# Computed band gap and shear modulus of crystals of four elements

For 18 crystals of four elements, the table gives the band gap and shear modulus as calculated with r2SCAN. The calculations were run in the unnamed plane-wave code.

```
crystal,structure,band gap (eV),shear modulus (GPa)
CsLiWO4,F-43m,5.1,14.24
LuAlGa2O6,R3,4.3,91.19
Ba2ZrTiO6,Amm2,3.3,88.83
LuNbGe2O8,I-4m2,3.2,88.81
BaNbSbO6,P312,3.1,38.02
La2MnCdO6,R-3,2.5,42.16
Li4Zn4As3P,P-43m,1.4,49.30
Ga4SbAsP2,Amm2,0.5,47.27
ZnGeSbP,I2_12_12_1,0.4,40.00
CdHgSeS,Pmm2,0.3,14.71
La4Pt4Bi3Sb,P-43m,0.0,33.61
GaIn2Sb2As,Imm2,0.0,26.60
Ta2NbSiC4,P3m1,0.0,87.95
Al3AsPN,P3m1,0.0,45.30
HfTa2SiC4,P3m1,0.0,72.50
InAuPdSn,P3m1,0.0,21.12
NbV5CoRh,Pmm2,0.0,106.64
ZrHf2CN2,P-3m1,0.0,183.42
```

- The lowest shear modulus belongs to CsLiWO4, at 14.24 GPa. The highest belongs to ZrHf2CN2, at 183.42 GPa.
- Knowing the band gap of one of these crystals doesn't tell you much about its shear modulus.
- The 3 crystals that contain carbon have a mean shear modulus of 114.62 GPa, the others one of 49.85 GPa.